Computed shear modulus and volume per atom for crystals of space group Cm

The table lists the shear modulus and volume per atom of 6 crystals of space group Cm, calculated with MACE-MPA-0 in MACE. Unlike the other columns, the mean atomic mass came from the formula rather than from the calculations.

```json
[
  {"crystal": "MnZn5Te4Se2", "mean atomic mass (u)": 88, "shear modulus (GPa)": 20.3, "volume per atom (Å³)": 27.97},
  {"crystal": "Al2Ga4Sb3P3", "mean atomic mass (u)": 66, "shear modulus (GPa)": 33.2, "volume per atom (Å³)": 25.08},
  {"crystal": "Mg2Zn3O5", "mean atomic mass (u)": 32, "shear modulus (GPa)": 44.7, "volume per atom (Å³)": 12.33},
  {"crystal": "Al2GaIn3Sb4As2", "mean atomic mass (u)": 92, "shear modulus (GPa)": 22.8, "volume per atom (Å³)": 30.68},
  {"crystal": "Ga2In4SbAs2P3", "mean atomic mass (u)": 80, "shear modulus (GPa)": 25.5, "volume per atom (Å³)": 26.95},
  {"crystal": "Zn4Cd3CuO8", "mean atomic mass (u)": 49, "shear modulus (GPa)": 26.3, "volume per atom (Å³)": 13.86}
]
```

Across the table, the shear modulus ranged from 20.3 GPa for MnZn5Te4Se2 to 44.7 GPa for Mg2Zn3O5. Crystals with a higher shear modulus mostly had a smaller volume per atom. Al2Ga4Sb3P3 and Zn4Cd3CuO8 went against this tendency. Al2Ga4Sb3P3 had the higher shear modulus (33.2 GPa against 26.3 GPa), yet its volume per atom (25.08 Å³) was larger than that of Zn4Cd3CuO8 (13.86 Å³).